Every value in the table below is a calculated one: VASP was used with PBEsol to obtain the formation energy, elastic constant C12, elastic constant C11 and Young's modulus of 10 crystals that contain gallium.

| crystal | formation energy (eV/atom) | C12 (GPa) | C11 (GPa) | Young's modulus (GPa) |
|---|---|---|---|---|
| Ga3InP4 (I-42m) | −0.34 | 57.9 | 122.3 | 116.7 |
| MgGaNi2 (Heusler) | −0.34 | 128.8 | 154.9 | 120.0 |
| Mg3GaN (Pm-3m) | −0.44 | 49.3 | 137.0 | 134.0 |
| GaAlSb2 (P-4m2) | −0.11 | 21.5 | 98.7 | 75.7 |
| Zn2Al3GaO8 (R-3m) | −2.52 | 126.8 | 346.8 | 252.0 |
| Ga5SbP4 (I-4m2) | −0.31 | 26.1 | 148.3 | 116.2 |
| Li2GaAu (F-43m) | −0.52 | 61.8 | 86.2 | 83.2 |
| GaIn4Sb2P3 (R3m) | −0.08 | 39.5 | 86.3 | 63.2 |
| GaIn2As2P (P-4m2) | −0.22 | 28.3 | 110.8 | 81.6 |
| Lu2MgGa (Heusler) | −0.30 | 53.6 | 79.2 | 86.4 |

The formation energy runs against the Young's modulus here. In most pairs of crystals, the one with the higher Young's modulus has the lower formation energy. Not every pair follows this pattern. Compare Ga3InP4 and Li2GaAu: Ga3InP4 has the higher Young's modulus, 116.7 GPa to 83.2 GPa, and still its formation energy, −0.34 eV/atom, is higher than the −0.52 eV/atom of Li2GaAu. GaIn4Sb2P3 stands out with the highest formation energy in the table (−0.08 eV/atom), while the lowest formation energy belongs to Zn2Al3GaO8 (−2.52 eV/atom).